## Mean nearest-neighbour distance and density for a set of crystals of space group R-3m

Here are 10 crystals of space group R-3m with their mean nearest-neighbour distance and density. None of these numbers were measured. They come from r2SCAN calculations run in GPAW. The mean atomic mass is simply worked out from the chemical formula, not from the calculations.

```
crystal,mean nearest-neighbour distance (Å),mean atomic mass (u),density (g/cm³)
MgCN2,1.4666,16.1,2.46
CaCN2,1.5361,20.0,2.29
Ti2CN,2.1394,30.4,5.14
SrCN2,1.5799,31.9,3.08
Si3Ge,2.4797,39.2,2.93
MgCdS2,2.6471,50.2,4.39
Cu3AgO2,1.9003,55.1,6.45
Ga,2.5270,69.7,5.29
Ga13Ge2,2.4247,70.1,4.96
ZnAg,2.7812,86.6,9.10
```

The mean nearest-neighbour distance and the mean atomic mass tend to rise together. Where the mean nearest-neighbour distance is larger, the mean atomic mass is usually higher too. The tendency does not hold for MgCdS2 and Ga13Ge2. With 2.6471 Å against 2.4247 Å, MgCdS2 has the larger mean nearest-neighbour distance, but with 50.2 u against 70.1 u, its mean atomic mass is lower.

By mean nearest-neighbour distance, Si3Ge and Ga are almost twins, at 2.4797 Å and 2.5270 Å. By mean atomic mass they are not. It is 39.2 u for Si3Ge and 69.7 u for Ga. ZnAg has the largest mean nearest-neighbour distance in the table, at 2.7812 Å. MgCN2 has the smallest, at 1.4666 Å. Look at MgCN2 1.4666 Å, CaCN2 1.5361 Å, SrCN2 1.5799 Å. Only one element changes, down a single group, and the mean nearest-neighbour distance goes up every time.